**Table of density, Drude plasma energy and density of states near the Fermi level: crystals that contain iridium**

This table holds calculated density, Drude plasma energy and density of states near the Fermi level for 13 crystals that contain iridium. The method is r2SCAN, and the program is the unnamed code.

```
crystal     structure  density (g/cm³)  Drude plasma energy (eV)  DOS within 0.2 eV of the Fermi level (states/eV per atom)
Hf2Al3Ir         R-3m           10.509                     4.109                                                       0.52
Nb2CuIr          Pmm2           11.882                     4.645                                                       0.80
IrMo3           P-6m2           12.981                     6.351                                                       0.93
Al2PtIr       Heusler           13.126                     6.532                                                       0.57
SrIr2     cubic Laves           13.754                     3.454                                                       0.95
AlGaIr2        P4/mmm           14.662                     4.614                                                       0.34
YIr2      cubic Laves           14.676                     2.553                                                       0.56
NbIr             Pmma           14.843                     6.424                                                       0.90
CuIrWMo          Pmm2           15.560                     5.092                                                       0.63
AgIr          WC type           15.999                     6.168                                                       1.05
AgIrW2           Pmm2           18.030                     4.845                                                       0.62
CuPt4Ir          I422           18.814                     3.534                                                       1.12
PtIrW2           Pmm2           20.849                     5.503                                                       0.45
```

The highest Drude plasma energy belongs to Al2PtIr (6.532 eV), the lowest to YIr2 (2.553 eV). The Drude plasma energy does not follow the density of states near the Fermi level in any clear way. Al2PtIr and YIr2 have nearly the same density of states near the Fermi level (0.57 states/eV per atom and 0.56 states/eV per atom) but clearly different Drude plasma energies (6.532 eV and 2.553 eV).